We ran PET-OMat-S calculations in UPET for 8 crystals of space group P-6m2 that contain nitrogen. The table shows the resulting density, formation energy and lattice parameter a. The mean atomic mass is taken from the formula. It is not a result of the calculations.

```
crystal    mean atomic mass (u)  density (g/cm³)  formation energy (eV/atom)   a (Å)
Ta2W3CN4                     98            15.21                      −0.468  2.9191
Ta2WMoN4                     87            13.63                      −0.732  2.9190
TiTaN2                       64            10.48                      −1.442  2.9604
HfTa2N3                      97            14.26                      −1.080  2.9855
GdYN2                        69             6.43                      −1.621  4.0526
Ti2NCl                       36             4.77                      −1.139  3.0005
Zr2Ta2VN5                    67            10.03                      −1.247  2.9766
Hf2TaN3                      97            13.88                      −1.371  3.0264
```

GdYN2 has the largest lattice parameter a in the table, with 4.0526 Å. Ta2WMoN4 has the smallest lattice parameter a, with 2.9190 Å. Compare the lattice parameter a and formation energy columns. Mostly, where the lattice parameter a is larger, the formation energy is lower. Compare Ti2NCl (lattice parameter a 3.0005 Å, formation energy −1.139 eV/atom) with TiTaN2 (lattice parameter a 2.9604 Å, formation energy −1.442 eV/atom). Ti2NCl has the larger lattice parameter a, yet the higher formation energy. Ta2WMoN4 and TiTaN2 have almost the same lattice parameter a, 2.9190 Å and 2.9604 Å. Their formation energy differs clearly: −0.732 eV/atom for Ta2WMoN4, −1.442 eV/atom for TiTaN2.